**Crystals that contain carbon: densities of states near the Fermi level**

The table lists the densities of states near the Fermi level of 14 crystals that contain carbon, calculated with r2SCAN in the unnamed code. Unlike the other columns, the mean atomic mass is not a result of the calculations but of the formula.

| crystal | structure | DOS within 0.2 eV of the Fermi level (states/eV per atom) | mean atomic mass (u) |
|---|---|---|---|
| GeSn3C2 | P3m1 | 0.140 | 75 |
| Si5C3 | R3m | 0.152 | 22 |
| SnGeSiC | P3m1 | 0.193 | 58 |
| NaIn2TlC2 | P-6m2 | 0.237 | 80 |
| HfTa2C3 | Immm | 0.261 | 96 |
| NbMo3C2N2 | P3m1 | 0.272 | 54 |
| GePb3C2 | I-4m2 | 0.275 | 120 |
| TaSi3C4 | Cm | 0.278 | 39 |
| HfVMoC2 | R3m | 0.290 | 70 |
| ZrC2 | P6/mmm | 0.293 | 38 |
| Nb2CN | Pmmn | 0.388 | 53 |
| HfWMoC3 | P3m1 | 0.462 | 82 |
| Ti6AlGaC2 | P4/mmm | 0.562 | 41 |
| HfTiC | R3m | 0.610 | 79 |

The highest density of states near the Fermi level belongs to HfTiC, at 0.610 states/eV per atom. The lowest belongs to GeSn3C2, at 0.140 states/eV per atom. No clear link between density of states near the Fermi level and mean atomic mass is visible here. The 3 crystals that contain germanium have a mean density of states near the Fermi level of 0.203 states/eV per atom, the others one of 0.346 states/eV per atom. GePb3C2 and TaSi3C4: density of states near the Fermi level 0.275 states/eV per atom and 0.278 states/eV per atom, mean atomic mass 120 u and 39 u. Almost equal in the one, clearly apart in the other.